# Elastic constant C11, elastic constant C44, longitudinal speed of sound and Young's modulus of crystals of space group P-3m1 from calculation

In the following table you will find 7 crystals of space group P-3m1 together with their elastic constant C11, elastic constant C44, longitudinal speed of sound and Young's modulus. All of these numbers were calculated with PET-OMat-S in UPET.

```
crystal,C11 (GPa),C44 (GPa),longitudinal speed of sound (km/s),Young's modulus (GPa)
Mg2CdBi2,44,11.52,2.6,14.8
NiCuTe2,121,19.60,3.8,60.2
NbMnBi2,64,62.64,3.0,63.2
AlSb2P3,136,55.67,5.3,109.2
Lu2O3,273,84.66,4.6,125.9
HfNbN2,511,131.13,6.7,388.4
Hf2TaC3,494,203.60,6.2,447.6
```

As a tendency, the elastic constant C11 and the longitudinal speed of sound rise together in this table. Lu2O3 and AlSb2P3 go against this: with 273 GPa against 136 GPa, Lu2O3 has the higher elastic constant C11, while its longitudinal speed of sound (4.6 km/s) is lower than that of AlSb2P3 (5.3 km/s).